Mean nearest-neighbour distance, elastic constant C12, shear modulus and band gap for a set of crystals that contain indium

Calculations with rVV10, performed in the unnamed code, provide the mean nearest-neighbour distance, elastic constant C12, shear modulus and band gap of the 7 crystals that contain indium gathered in the following table.

| crystal | mean nearest-neighbour distance (Å) | C12 (GPa) | shear modulus (GPa) | band gap (eV) |
|---|---|---|---|---|
| YIn (CsCl type) | 3.267 | 53.52 | 21.82 | 0.0 |
| In2Ge2S5 (P-3m1) | 2.584 | 40.01 | 18.74 | 0.0 |
| In2Ge2Te5 (P-3m1) | 2.982 | 27.60 | 15.12 | 0.0 |
| GaInSe2 (P6_3mc) | 2.611 | 20.67 | 14.62 | 0.0 |
| In4TeSeS2 (P3m1) | 2.689 | 21.85 | 14.07 | 0.0 |
| In2GeBi2Te7 (P-3m1) | 3.056 | 26.59 | 13.83 | 0.0 |
| In2SeS (P6_3mc) | 2.633 | 21.93 | 13.80 | 0.2 |

In most cases, a crystal with a higher elastic constant C12 than another also has a higher shear modulus. Among the departures from this tendency is In2GeBi2Te7. Its elastic constant C12 of 26.59 GPa exceeds the 20.67 GPa of GaInSe2, whereas its shear modulus (13.83 GPa) is lower than the 14.62 GPa found for GaInSe2.

If we separate the 3 crystals that contain selenium from the rest, their mean elastic constant C12 is 21.48 GPa, against 36.93 GPa for the others. At one end of the range stands YIn, with an elastic constant C12 of 53.52 GPa, and at the other GaInSe2, with 20.67 GPa.